How crystals of space group P-6m2 compare: formation energy and density of states near the Fermi level

GPAW was used to compute the formation energy and density of states near the Fermi level of 13 crystals of space group P-6m2 with r2SCAN. The table collects the results.

```
crystal,formation energy (eV/atom),DOS within 0.2 eV of the Fermi level (states/eV per atom)
Cd3BiAs2P,0.049,0.159
InAg4Bi,0.114,0.282
MgZrInC,-0.406,0.296
TaMo3N4,-0.691,0.322
Ti4AlPbC2,-0.756,0.334
NiCu9,0.016,0.381
SrAlSi,-0.469,0.387
Cu7Ir,0.266,0.407
Li5Hg,-0.079,0.416
MgScInC,-0.280,0.500
Cu3BiAs2P,0.546,0.712
ZrWGe2,0.004,0.859
Ni4PtGe,-0.049,1.185
```

The formation energy and the density of states near the Fermi level show no clear link in this table. On average, the formation energy is 0.276 eV/atom for the 3 crystals that contain copper, and -0.256 eV/atom for the others. At the top for formation energy stands Cu3BiAs2P, with 0.546 eV/atom. At the bottom stands Ti4AlPbC2, with -0.756 eV/atom.